The table lists the density of states near the Fermi level, volume per atom, minimum optical phonon frequency and maximum zone-centre phonon frequency without LO shift of 7 crystals of two elements, calculated with PBEsol in CP2K 2026.2.

```
crystal,structure,DOS within 0.2 eV of the Fermi level (states/eV per atom),volume per atom (Å³),min. optical phonon at Γ (cm⁻¹),"max. phonon at Γ, no LO shift (cm⁻¹)"
Ca3Ga,Fm-3m,0.676,29.90,89.16,190.54
PdTe2,CdI2 type,0.501,24.83,81.27,186.26
PdBi,NiAs type,0.514,22.97,92.92,192.35
TiSn,NiAs type,0.714,22.13,117.68,263.54
Ga2Pt,antifluorite,0.389,17.40,172.39,190.01
TiS,NiAs type,0.579,14.34,254.69,360.38
VS,NiAs type,0.700,12.82,210.95,409.98
```

The maximum zone-centre phonon frequency without LO shift and the density of states near the Fermi level tend to rise together: a higher maximum zone-centre phonon frequency without LO shift usually goes with a higher density of states near the Fermi level. PdBi goes against this tendency: its maximum zone-centre phonon frequency without LO shift is higher than that of Ca3Ga (192.35 cm⁻¹ against 190.54 cm⁻¹), yet its density of states near the Fermi level is lower (0.514 states/eV per atom against 0.676 states/eV per atom).